**Calculated electron affinity and ionisation energy of sheets that contain selenium**

This table summarizes calculated values of electron affinity and ionisation energy for 9 sheets that contain selenium. Each value comes from r2SCAN, as implemented in VASP 6.6.1. The structures used here had previously been relaxed with r2SCAN+D3(BJ).

| crystal | form | electron affinity (eV) | ionisation energy (eV) |
|---|---|---|---|
| AlSe | 4 layers | 3.469 | 5.10 |
| Bi2Sb4Te3Se6 | 2 layers | 4.665 | 5.48 |
| ZrHf4Se10 | single layer | 4.968 | 5.91 |
| MoSe2 | 2 layers | 3.978 | 5.32 |
| Bi2Te2Se | 3 layers | 4.578 | 5.28 |
| WMoSe2S2 | 3 layers | 4.116 | 5.26 |
| In4Se3S | 2 layers | 4.384 | 5.99 |
| Hf3SeS5 | single layer | 5.021 | 6.54 |
| PtSe2 | 2 layers | 4.612 | 5.26 |

In terms of ionisation energy, the table spans from AlSe, at 5.10 eV, up to Hf3SeS5, at 6.54 eV. In most cases, a crystal with a larger electron affinity than another also has a higher ionisation energy.

Not every pair follows this pattern. Although PtSe2 has a larger electron affinity than MoSe2, 4.612 eV versus 3.978 eV, its ionisation energy of 5.26 eV is lower than that of MoSe2, which is 5.32 eV. Another exception is found in Bi2Sb4Te3Se6 and In4Se3S. Here Bi2Sb4Te3Se6 has the larger electron affinity, 4.665 eV against 4.384 eV for In4Se3S, while its ionisation energy of 5.48 eV is lower than that of In4Se3S, which is 5.99 eV. Averaged over the 3 crystals that contain sulfur, the ionisation energy is 5.93 eV, while the remaining crystals average 5.39 eV.